# Crystals that contain bromine: band gaps

For 9 crystals that contain bromine we computed the band gaps with TPSS in Quantum ESPRESSO, and the results are collected in the table. Before these calculations, the structures had already been relaxed with PBE+D3(BJ). The mean atomic mass is included for reference and is simply worked out from the formula of each crystal.

| crystal | structure | mean atomic mass (u) | band gap (eV) |
|---|---|---|---|
| Zr2Br7Cl | P1 | 77.72 | 2.901 |
| BeBrCl | Ima2 | 41.46 | 6.162 |
| ZrBr4 | P2/c | 82.17 | 2.872 |
| BeIBr | Ima2 | 71.94 | 4.784 |
| CaBr2 | Pnnm | 66.63 | 4.824 |
| CaBr2 | rutile | 66.63 | 4.734 |
| Zr2Br3Cl5 | P1 | 59.94 | 3.220 |
| CaBr2 | CdI2 type | 66.63 | 4.659 |
| Zr2Br5Cl3 | P1 | 68.83 | 2.931 |

Among these crystals, ZrBr4 has the smallest band gap, 2.872 eV, while BeBrCl has the largest band gap, 6.162 eV. If you compare two crystals from the table, the one with the higher mean atomic mass usually has the smaller band gap. An example that breaks the trend is BeIBr, which has a higher mean atomic mass than Zr2Br3Cl5 (71.94 u and 59.94 u) but a band gap that is larger (4.784 eV and 3.220 eV). The mean band gap is 2.981 eV among the 4 crystals that contain zirconium and 5.033 eV among the rest.